The minimum direct gaps listed here for 14 crystals that contain osmium are calculated values. We obtained them with HSE06@PBE in GPAW 26.7.0. The crystal structures were relaxed beforehand with a different method, PBEsol. The column with the mean atomic mass was not calculated. It is simply worked out from the chemical formula.

```
crystal          minimum direct gap (eV)  mean atomic mass (u)
OsGe (P2_13)                        0.84                131.43
Os4Si3Ge (R3)                       0.97                114.73
OsSe2 (Pnnm)                        1.12                116.06
OsSnTe (Pmn2_1)                     1.24                145.51
OsSnSe (Pmn2_1)                     1.47                129.30
OsSnS (Pmn2_1)                      1.54                113.67
OsAs2 (Pnnm)                        1.55                113.36
OsP4 (P2_1/c)                       1.75                 62.83
Al2Os (I4/mmm)                      2.00                 81.40
OsSbS (P2_1/c)                      2.08                114.68
Ba2OsH6 (Fm-3m)                     3.41                 52.33
Sr2OsH6 (Fm-3m)                     3.76                 41.28
Ca2OsH6 (Fm-3m)                     4.05                 30.71
Mg2OsH6 (Fm-3m)                     4.59                 27.21
```

Mg2OsH6 has the largest minimum direct gap in the table, at 4.59 eV. The smallest minimum direct gap belongs to OsGe, at 0.84 eV. The minimum direct gap and the mean atomic mass mostly move in opposite directions: a larger minimum direct gap usually comes with a lower mean atomic mass. Compare OsSnTe with Os4Si3Ge. Although OsSnTe has the larger minimum direct gap (1.24 eV, against 0.97 eV), its mean atomic mass of 145.51 u is higher than the 114.73 u of Os4Si3Ge. The same happens for OsSbS and OsAs2. Although OsSbS has a larger minimum direct gap (2.08 eV, against 1.55 eV for OsAs2), its mean atomic mass is higher, at 114.68 u compared with 113.36 u. On average, the minimum direct gap is 3.95 eV for the 4 crystals that contain hydrogen, and 1.46 eV for the rest. The minimum direct gap decreases steadily as one element moves down its group of the periodic table: Mg2OsH6 4.59 eV, Ca2OsH6 4.05 eV, Sr2OsH6 3.76 eV, Ba2OsH6 3.41 eV.